## Computed Fermi velocity, density of states near the Fermi level and formation energy across crystals of the NiAs type

Calculated Fermi velocity, density of states near the Fermi level and formation energy for 17 crystals of the NiAs type (PBEsol, GPAW 26.7.0). The mean atomic mass is not a calculated result but follows from the formula.

```
crystal  mean Fermi velocity (×10⁵ m/s)  DOS within 0.2 eV of the Fermi level (states/eV per atom)  formation energy (eV/atom)  mean atomic mass (u)
PtPb                               8.19                                                        0.5                     −0.2317                   201
BiSb                               7.40                                                        0.4                      0.0807                   165
AgAu                               8.04                                                        0.3                      0.2364                   152
PtSi                               8.84                                                        0.4                     −0.6061                   112
LuS                                4.66                                                        0.6                     −1.8602                   104
WN                                 8.14                                                        0.4                     −0.4003                    99
CoSn                               3.15                                                        1.0                     −0.0657                    89
CoRh                               2.98                                                        1.5                      0.0850                    81
BeTe                               5.66                                                        0.2                      0.0620                    68
CoAs                               4.83                                                        0.6                     −0.3156                    67
YS                                 4.68                                                        0.6                     −2.0429                    60
NbC                                5.04                                                        0.5                     −0.5527                    52
AlAs                               6.51                                                        0.2                     −0.2623                    51
FeP                                3.10                                                        0.9                     −0.5297                    43
NiSi                               7.25                                                        0.4                     −0.4785                    43
CoB                                5.22                                                        0.2                     −0.3315                    35
VN                                 2.72                                                        0.5                     −1.2153                    32
```

- There is a general tendency here for a higher Fermi velocity to go with a lower density of states near the Fermi level.
- Compare PtPb with CoB: PtPb has the higher Fermi velocity (8.19 ×10⁵ m/s against 5.22 ×10⁵ m/s) but the higher density of states near the Fermi level (0.5 states/eV per atom against 0.2 states/eV per atom).
- Averaged over the 4 crystals that contain cobalt, the Fermi velocity is 4.04 ×10⁵ m/s. The remaining crystals average 6.17 ×10⁵ m/s.